# Crystals of space group Pm that contain nitrogen: band gaps

Below you'll find the band gaps of 12 crystals of space group Pm that contain nitrogen. Everything was calculated in SIESTA at the PBEsol level. The structures themselves were relaxed beforehand with PBE. Just to be clear, the mean atomic mass comes from the formula, not from the calculations.

| crystal | band gap (eV) | mean atomic mass (u) |
|---|---|---|
| V3Bi3N8 | 0.3 | 64 |
| Hf2Si3PbN8 | 0.8 | 54 |
| NbCr2RuCN | 0.0 | 54 |
| GeSn2N4 | 0.3 | 52 |
| Y3Al3Sb2N8 | 0.5 | 44 |
| Y3Al3In2N8 | 0.9 | 43 |
| Y4Ga3BN8 | 0.5 | 43 |
| ZrHfSi2Ge2N8 | 1.9 | 42 |
| SiGe5N8 | 2.3 | 36 |
| Al2InBN4 | 2.3 | 29 |
| ZrSi5N8 | 2.4 | 25 |
| Si5GeN8 | 3.8 | 23 |

Crystals with a higher mean atomic mass mostly have a smaller band gap. It doesn't hold for V3Bi3N8 compared with NbCr2RuCN. Its mean atomic mass is higher (64 u against 54 u), yet its band gap, at 0.3 eV, is larger than that of NbCr2RuCN, at 0.0 eV.

Of the crystals listed, 5 contain silicon. Their band gap averages 2.2 eV, against 0.7 eV for the remaining ones. Of all the crystals listed, Si5GeN8 comes out with the largest band gap, 3.8 eV, while NbCr2RuCN has the smallest, 0.0 eV.